For 17 crystals of space group P-6m2, I ran PBE+D3(BJ) calculations in VASP and collected the mean nearest-neighbour distance and formation energy in the table below.

```
crystal     mean nearest-neighbour distance (Å)  formation energy (eV/atom)
TaBi2SbCl2                               2.9635                       -0.16
ScNbTe4                                  2.8529                       -0.58
ScAsTe2Se2                               2.7873                       -0.50
VSbAs2Br2                                2.7423                       -0.19
ReMoTe4                                  2.7059                       -0.03
InHgSeS                                  2.7013                       -0.24
VSbAs2Cl2                                2.6728                       -0.24
SbAsP2Cl2                                2.6355                        0.12
TaPBr                                    2.5851                       -0.33
TaFeP2I2                                 2.5453                       -0.14
VSbAs2F2                                 2.5091                       -0.75
HfW3S8                                   2.4394                       -1.02
In2CdSnO6                                2.0917                       -1.36
NbVO4                                    2.0196                       -2.11
InB7P8                                   1.8980                        0.28
AlPN2                                    1.8142                       -0.01
ScB7N8                                   1.5524                       -0.32
```

The mean nearest-neighbour distance does not follow the formation energy in any clear way across these crystals. ScB7N8 sits at the low end with a mean nearest-neighbour distance of 1.5524 Å, and TaBi2SbCl2 at the high end with 2.9635 Å.